# A table of maximum zone-centre phonon frequency without LO shift and bulk modulus for crystals that contain phosphorus

We begin with a table of 10 crystals that contain phosphorus and their maximum zone-centre phonon frequency without LO shift and bulk modulus. The values come from calculations with PBE, carried out in CP2K.

| crystal | max. phonon at Γ, no LO shift (cm⁻¹) | bulk modulus (GPa) |
|---|---|---|
| Pb4P (I4/mmm) | 120.0 | 35 |
| Al3SbAsP (Cm) | 404.5 | 64 |
| AlB2PN2 (P3m1) | 960.8 | 200 |
| AlB2AsP2 (I-4m2) | 685.0 | 115 |
| Hf2PC (P-3m1) | 533.0 | 181 |
| PtP2 (C2/c) | 474.5 | 131 |
| GaInP2 (P-4m2) | 328.2 | 66 |
| B2PN (P3m1) | 955.7 | 213 |
| NbP (rock salt) | 279.9 | 170 |
| Al2InSbP2 (P3m1) | 414.7 | 61 |

Of all the crystals listed, AlB2PN2 has the highest maximum zone-centre phonon frequency without LO shift, at 960.8 cm⁻¹. The lowest maximum zone-centre phonon frequency without LO shift belongs to Pb4P, at 120.0 cm⁻¹. Crystals with a higher maximum zone-centre phonon frequency without LO shift tend to have a higher bulk modulus as well. We should not read too much into this tendency. For Al2InSbP2 the maximum zone-centre phonon frequency without LO shift is 414.7 cm⁻¹ and for NbP it is 279.9 cm⁻¹, so Al2InSbP2 has the higher maximum zone-centre phonon frequency without LO shift. Its bulk modulus, however, is lower, at 61 GPa against 170 GPa.